Table of maximum gap near the Fermi level, distance to the site's neighbours, change in volume per atom and substitution energy, calculated with PBE+D3(BJ) in VASP, covering 9 point defects in crystals that contain nitrogen.

| crystal | crystal structure | defect | max. gap near the Fermi level (eV) | mean distance to neighbours (Å) | change in volume (%) | substitution energy (eV) |
|---|---|---|---|---|---|---|
| Al3NO3 | R-3m | Ge-doped, cell of 28 atoms | 0.62 | 2.25 | 7.63 | 8.87 |
| Ge5SnN8 | R-3m | S-doped, cell of 28 atoms | 0.79 | 2.34 | 5.06 | 1.20 |
| ZrNCl | R-3m | Se-doped, cell of 24 atoms | 1.54 | 3.00 | 0.70 | 2.90 |
| Ti2BrN2Cl | R3m | S-doped, cell of 24 atoms | 0.63 | 2.68 | −1.01 | 2.17 |
| B3PN2 | R32 | O-doped, cell of 36 atoms | 1.36 | 1.47 | −0.40 | −0.16 |
| ZrTiI2N2 | Pmm2 | Se-doped, cell of 24 atoms | 0.46 | 2.72 | −1.29 | 1.63 |
| ZnSiN2 | R3m | Ga-doped, cell of 28 atoms | 0.85 | 1.93 | 0.58 | 0.13 |
| HfIN | R-3m | Zr-doped, cell of 24 atoms | 0.90 | 2.17 | 0.28 | 0.05 |
| AlBPN | P-6m2 | Ga-doped, cell of 36 atoms | 0.58 | 1.87 | 0.59 | 1.53 |

Of all entries, Ge-doped Al3NO3 shows the highest substitution energy (8.87 eV) and O-doped B3PN2 the lowest (−0.16 eV). The substitution energy broadly follows the distance to the site's neighbours: a larger distance to the site's neighbours usually comes with a higher substitution energy. The trend fails for Se-doped ZrTiI2N2 and Ge-doped Al3NO3. Although the distance to the site's neighbours of Se-doped ZrTiI2N2 is larger (2.72 Å, against 2.25 Å), its substitution energy is lower, at 1.63 eV against 8.87 eV. Zr-doped HfIN and Ga-doped AlBPN also go against the trend. Zr-doped HfIN has the larger distance to the site's neighbours (2.17 Å against 1.87 Å), yet its substitution energy is lower (0.05 eV against 1.53 eV). Each defect is neutral, and its energy assumes atoms are exchanged with the pure elements.